Here you find 10 crystals that contain aluminium with their elastic constant C11, elastic constant C12 and elastic constant C13, each calculated with BEEF-vdW in VASP.

| crystal | structure | C11 (GPa) | C12 (GPa) | C13 (GPa) |
|---|---|---|---|---|
| AlGaIr2 | P4/mmm | 272.0 | 175.5 | 203 |
| TiAl | P4/mmm | 201.5 | 58.9 | 87 |
| Al4Co2RhRu | I4/mmm | 344.4 | 93.6 | 114 |
| NbAl | P4/mmm | 302.9 | 38.0 | 106 |
| Mg2Al2Te2S3 | P-3m1 | 81.4 | 26.1 | 5 |
| Mg2AlAgSe4 | I-42m | 61.7 | 39.3 | 40 |
| AlGaIn2Sb4 | P-4m2 | 70.8 | 17.2 | 29 |
| Al4Co2AgRu | I4/mmm | 271.4 | 92.8 | 125 |
| AlCuTe2 | I-42d | 66.7 | 36.1 | 37 |
| AlAgTe2 | I-42d | 53.3 | 31.3 | 33 |

You can see a tendency for the elastic constant C11 to be higher where the elastic constant C13 is higher. Compare Mg2AlAgSe4 and Mg2Al2Te2S3: the elastic constant C13 is 40 GPa for Mg2AlAgSe4 and 5 GPa for Mg2Al2Te2S3, while the elastic constant C11 is 61.7 GPa and 81.4 GPa. So Mg2AlAgSe4 has the higher elastic constant C13 but a lower elastic constant C11.